Calculations with r2SCAN in VASP supplied the defect formation energy and maximum gap near the Fermi level shown below for 7 copper vacancies in crystals that contain oxygen.

```
crystal     crystal structure                                      defect  defect formation energy (eV)  max. gap near the Fermi level (eV)
Na2Cu2TeO6               C2/m                Cu vacancy, cell of 32 atoms                         2.639                                 1.0
GaCuO2                   R-3m                Cu vacancy, cell of 27 atoms                         1.246                                 1.8
GaInCu2O4                C2/m                Cu vacancy, cell of 31 atoms                         1.180                                 0.9
Cu7AgO4                  R-3m  Cu vacancy (site 2 of 3), cell of 23 atoms                         0.777                                 0.9
InCu7O4                  C2/m  Cu vacancy (site 4 of 4), cell of 23 atoms                         0.535                                 0.5
Ga4InCu3O8               Pmm2  Cu vacancy (site 2 of 3), cell of 31 atoms                         0.516                                 0.5
CuBiSeO                P4/nmm                Cu vacancy, cell of 31 atoms                         0.181                                 0.7
```

Of the crystals listed, the Cu vacancy in Na2Cu2TeO6 has the highest defect formation energy, at 2.639 eV, and the Cu vacancy in CuBiSeO the lowest, at 0.181 eV. As a rule, though not without exceptions, the crystals whose maximum gap near the Fermi level is larger also have the higher defect formation energy. The tendency does not hold for the Cu vacancy in CuBiSeO and the Cu vacancy in InCu7O4. With a maximum gap near the Fermi level of 0.7 eV, the Cu vacancy in CuBiSeO exceeds the Cu vacancy in InCu7O4 (0.5 eV), while its defect formation energy of 0.181 eV is lower than the 0.535 eV of the Cu vacancy in InCu7O4. Only neutral defects are treated, and the energies refer to atoms exchanged with the pure elements.